The table lists the density and volume per atom of 15 crystals of two elements, calculated with revPBE+D4 in GPAW 26.7.0. The mean atomic mass is fixed by the formula of each crystal.

```
crystal    structure  density (g/cm³)  mean atomic mass (u)  volume per atom (Å³)
ReB2        P6_3/mmc             12.9                    69                  8.92
GaF      zinc blende              3.3                    44                 22.09
HgSe     zinc blende              7.9                   140                 29.52
PbTe       CsCl type              8.6                   167                 32.42
MnS      zinc blende              4.9                    43                 14.79
CdTe     zinc blende              5.8                   120                 34.16
ZnSe     zinc blende              5.3                    72                 22.49
CsI        CsCl type              4.2                   130                 50.83
MgB2          P6/mmm              2.8                    15                  9.23
BP          wurtzite              3.1                    21                 11.19
WS2         P6_3/mmc              8.1                    83                 16.86
CdSe        wurtzite              5.6                    96                 28.40
NbB2          P6/mmm              7.1                    38                  8.89
CuO         P4_2/mmc              6.0                    40                 11.02
TaSe2      CdI2 type              8.9                   113                 21.08
```

The volume per atom ranges from 8.89 Å³ for NbB2 to 50.83 Å³ for CsI. In general, the mean atomic mass is higher where the volume per atom is larger. Compared with ReB2, BP goes against the tendency. Its volume per atom is larger (11.19 Å³ against 8.92 Å³), but its mean atomic mass is lower (21 u against 69 u). A similar exception appears for GaF relative to WS2. Its volume per atom is larger (22.09 Å³ against 16.86 Å³), while its mean atomic mass is lower (44 u against 83 u). The 4 crystals that contain boron have a mean volume per atom of 9.56 Å³. The others have a mean volume per atom of 25.79 Å³.